A table of Poisson's ratio, effective electron mass and density for crystals of three elements

This table shows the Poisson's ratio, effective electron mass and density of 12 crystals of three elements. None of the values is measured: all were calculated in VASP 6.6.1 with PBE.

```
crystal	Poisson's ratio	electron mass (mₑ)	density (g/cm³)
CdSnO3 (R-3)	0.355	0.16	6.8
Cr2CdSe4 (spinel)	0.332	0.14	5.5
RbPbI3 (cubic perovskite)	0.318	0.18	4.3
AlIn3N4 (P-43m)	0.297	0.06	6.1
Si2PbN4 (I-42d)	0.294	0.27	6.3
InAlN2 (P3m1)	0.293	0.12	5.3
K8Se3S (Pm-3m)	0.275	0.33	2.1
YAl4N5 (I4/m)	0.258	0.41	4.5
ZnBeS2 (I-42d)	0.256	0.40	3.4
K5Sr2P3 (I4/mmm)	0.254	0.18	2.2
Sr4Se3S (Pm-3m)	0.230	0.40	4.2
Ga7As2P5 (R3m)	0.227	0.08	4.3
```

Crystals with a higher density tend to have a higher Poisson's ratio as well. The tendency is not without exceptions. Compare Ga7As2P5 with K8Se3S: the density of Ga7As2P5, 4.3 g/cm³, is higher than the 2.1 g/cm³ of K8Se3S, and yet the Poisson's ratio of Ga7As2P5, 0.227, is lower than that of K8Se3S, 0.275. A further exception is InAlN2 compared with RbPbI3: its density is higher (5.3 g/cm³ against 4.3 g/cm³), yet its Poisson's ratio is lower (0.293 against 0.318). The Poisson's ratio of CdSnO3, 0.355, is the highest in the table, while that of Ga7As2P5, 0.227, is the lowest.